### Density, volume per atom and formation energy of crystals of 5 elements: calculated values

This table gives calculated values of the density, volume per atom and formation energy for 8 crystals of 5 elements. The calculations used PBE+D3(BJ) and were carried out in VASP. The column for mean atomic mass is derived from the composition of each crystal rather than from the calculations.

| crystal | structure | mean atomic mass (u) | density (g/cm³) | volume per atom (Å³) | formation energy (eV/atom) |
|---|---|---|---|---|---|
| AlGa3B4As4N4 | P-6m2 | 39.7 | 4.24 | 15.6 | 0.085 |
| Bi4Sb4Te3Se3S6 | Pm | 106.8 | 6.51 | 27.2 | -0.281 |
| Al2AsPSe4S4 | P-4 | 50.3 | 3.29 | 25.4 | -0.432 |
| Al2AsPSe4S4 | P2 | 50.3 | 3.29 | 25.4 | -0.433 |
| Al4In4Te2Se3S3 | P3m1 | 72.2 | 4.47 | 26.8 | -0.505 |
| W3MoTeSe4S3 | Pm | 98.9 | 8.45 | 19.4 | -0.659 |
| Nb2W2Te2SeS5 | Pm | 87.3 | 7.17 | 20.2 | -0.791 |
| Hf2Ti2BrN4Cl3 | Pm | 57.9 | 5.22 | 18.4 | -1.743 |

The 4 crystals that contain aluminium have a mean density of 3.82 g/cm³, while the remaining crystals have a mean of 6.84 g/cm³. Crystals with a higher density generally have a higher mean atomic mass as well, although the relation is not strict. A counterexample is provided by AlGa3B4As4N4 and Al2AsPSe4S4 (P-4). With a density of 4.24 g/cm³, AlGa3B4As4N4 exceeds the 3.29 g/cm³ of Al2AsPSe4S4 (P-4) in this respect, yet its mean atomic mass is lower: 39.7 u, as opposed to 50.3 u for Al2AsPSe4S4 (P-4). The volume per atom of Al2AsPSe4S4 (P-4) is 25.4 Å³, whereas that of AlGa3B4As4N4 is 15.6 Å³. Because density is the mean atomic mass divided by this volume, the more spacious arrangement of Al2AsPSe4S4 (P-4) makes it the less dense crystal even though its atoms are heavier.